## Computed density of states near the Fermi level, density and Fermi velocity of crystals of two elements

This page collects 9 crystals of two elements together with their density of states near the Fermi level, density and Fermi velocity, which we calculated with SCAN using VASP 6.6.1.

| crystal | structure | DOS within 0.2 eV of the Fermi level (states/eV per atom) | density (g/cm³) | mean Fermi velocity (×10⁵ m/s) |
|---|---|---|---|---|
| NaP | P4/mmm | 0.3 | 2.6 | 11.38 |
| SiSn | I-4m2 | 0.4 | 5.7 | 13.00 |
| TaPt | P4/nmm | 0.4 | 19.2 | 5.56 |
| CaGe2 | I4/mmm | 0.5 | 4.2 | 5.94 |
| TiN | P6_3/mmc | 0.5 | 4.6 | 4.90 |
| AuS | wurtzite | 0.6 | 9.0 | 5.05 |
| Hf2Co | antifluorite | 0.7 | 12.3 | 4.16 |
| TiRh3 | Cu3Au type | 0.9 | 10.8 | 4.25 |
| Ru3W | Pmmm | 0.9 | 14.4 | 4.34 |

On the whole, the Fermi velocity runs against the density of states near the Fermi level: where the density of states near the Fermi level is higher, the Fermi velocity tends to be lower. Ru3W and Hf2Co break the pattern: Ru3W has the higher density of states near the Fermi level of the two (0.9 states/eV per atom versus 0.7 states/eV per atom), and still its Fermi velocity (4.34 ×10⁵ m/s) is higher than that of Hf2Co (4.16 ×10⁵ m/s).